**Table of calculated mean nearest-neighbour distance, band gap and ionisation energy: films that contain arsenic**

The mean nearest-neighbour distance, band gap and ionisation energy of 18 films that contain arsenic are listed in the table below. All values were calculated with PBEsol in the unnamed plane-wave code.

| crystal | crystal structure | film | mean nearest-neighbour distance (Å) | band gap (eV) | ionisation energy (eV) |
|---|---|---|---|---|---|
| Ga3In2As5(100) | I-4m2 | 4.1 Å | 2.4466 | 1.150 | 5.07 |
| Zn2GeSnAs4(100) | I-4 | 5.7 Å | 2.4368 | 0.164 | 4.97 |
| In2SbAs(11-20) | R3m | 4.5 Å | 2.6644 | 1.249 | 4.95 |
| Ga4InAs5(11-20) | R3m | 8.1 Å | 2.4540 | 0.959 | 4.97 |
| GaAs(11-20) | wurtzite | 4.0 Å | 2.3905 | 1.724 | 5.50 |
| Mg2As2O7(110) | C2/m | 15.3 Å | 1.7516 | 3.423 | 7.61 |
| Ba2ZnAsN(010) | P2_1/m | 4.1 Å | 2.1729 | 0.880 | 2.36 |
| AlGaIn3As5(010) | Cm | 8.4 Å | 2.4997 | 0.999 | 5.03 |
| AlIn4As2P3(11-20) | R3m | 8.3 Å | 2.4922 | 1.224 | 5.22 |
| Al4As3N(10-10) | – | 14 Å, N at the surface | 2.2521 | 0.911 | 4.84 |
| GaAlAs2(110) | I-42d | 18.0 Å | 2.4425 | 0.818 | 5.12 |
| Si3As3N(0001) | P6_3/m | 7.7 Å | 2.0365 | 0.535 | 4.73 |
| AlGa2In2As5(11-20) | R3m | 4.1 Å | 2.4428 | 1.581 | 5.29 |
| Ga5Sb3As2(100) | Imm2 | 4.2 Å | 2.4878 | 1.103 | 4.99 |
| Ga2AsN(11-20) | P3m1 | 7.2 Å | 2.0775 | 0.749 | 4.97 |
| AlAs(10-10) | – | 14 Å, As at the surface | 2.4302 | 1.408 | 5.37 |
| In3AsP2(11-20) | P3m1 | 8.4 Å | 2.5400 | 1.122 | 5.12 |
| GaInBiAs(11-20) | R3m | 11.0 Å | 2.5595 | 0.322 | 4.40 |

The band gap is largest for Mg2As2O7(110) (3.423 eV) and smallest for Zn2GeSnAs4(100) (0.164 eV). Crystals with a larger band gap tend to have a higher ionisation energy as well. An exception to this tendency is provided by In2SbAs(11-20) and GaAlAs2(110): In2SbAs(11-20) has the larger band gap of the two (1.249 eV against 0.818 eV), yet its ionisation energy (4.95 eV) is lower than that of GaAlAs2(110) (5.12 eV).